Below you will find band gap, formation energy and lattice parameter a of 11 crystals of space group P-42m that contain arsenic. The numbers come from LDA calculations run in CP2K 2026.2. The average atomic mass needs no calculation of this kind, since the formula fixes it.

```
crystal     band gap (eV)  formation energy (eV/atom)  a (Å)  mean atomic mass (u)
In4SbAs2P             0.0                     −0.1609  6.108                    95
Al4Bi2SbAs            0.6                     −0.1380  6.060                    90
In4SbAsP2             0.0                     −0.1556  6.042                    90
AlGaIn2As4            0.2                     −0.2937  5.824                    78
In4AsP2N              0.0                     −0.0996  5.673                    76
In4AsPN2              0.0                     −0.0278  5.447                    74
Zn5CdAs4              0.0                      0.1050  5.964                    74
AlGa2InAs4            0.4                     −0.3263  5.723                    73
AlGaB2As4             0.7                     −0.0248  5.113                    52
Al4SbAsP2             0.5                     −0.4433  5.644                    46
Al2GaAsN4             0.0                     −0.7354  4.508                    32
```

In most cases a larger lattice parameter a goes along with a higher mean atomic mass. Compare Zn5CdAs4 with In4AsP2N: Zn5CdAs4 has the larger lattice parameter a, 5.964 Å against 5.673 Å, and still its mean atomic mass is lower, 74 u against 76 u.

The 3 crystals that contain nitrogen have a mean lattice parameter a of 5.209 Å, against 5.810 Å for the rest. In4AsP2N and Al4SbAsP2 have nearly the same lattice parameter a (5.673 Å and 5.644 Å), but their values for mean atomic mass differ clearly: 76 u against 46 u. The lattice parameter a is largest for In4SbAs2P, at 6.108 Å, and smallest for Al2GaAsN4, at 4.508 Å.

As a rule, band gaps calculated with LDA are smaller than the measured ones.